# Band gap and effective hole mass in a set of crystals that contain magnesium

The following table gives calculated values for the band gap and effective hole mass of 9 crystals that contain magnesium. All values come from revPBE calculations performed in GPAW 26.7.0. Before the calculations, the structures were relaxed with PBE.

| crystal | structure | band gap (eV) | hole mass (mₑ) |
|---|---|---|---|
| BaSrMg4As4 | P-3m1 | 1.17 | 0.3 |
| LiMgP | Pnma | 0.66 | 0.3 |
| MgZn3SeS3 | Pm | 2.05 | 0.4 |
| MgZnCd2S4 | I-4 | 1.88 | 0.4 |
| MgHfO3 | C2/m | 3.94 | 3.0 |
| Mg2SO4 | P2/c | 1.34 | 0.6 |
| BaSrMg4Sb4 | P-3m1 | 0.95 | 0.2 |
| MgHgS2 | R3m | 0.80 | 0.3 |
| MgSiO3 | Ibam | 4.51 | 2.3 |

The extremes of the band gap in this set are MgSiO3, at 4.51 eV, and LiMgP, at 0.66 eV, the former being the largest and the latter the smallest. As a rule, those crystals whose band gap is larger also have an effective hole mass that is larger. Not every crystal fits. BaSrMg4Sb4 has a larger band gap than LiMgP (0.95 eV against 0.66 eV), but a smaller effective hole mass (0.2 mₑ against 0.3 mₑ).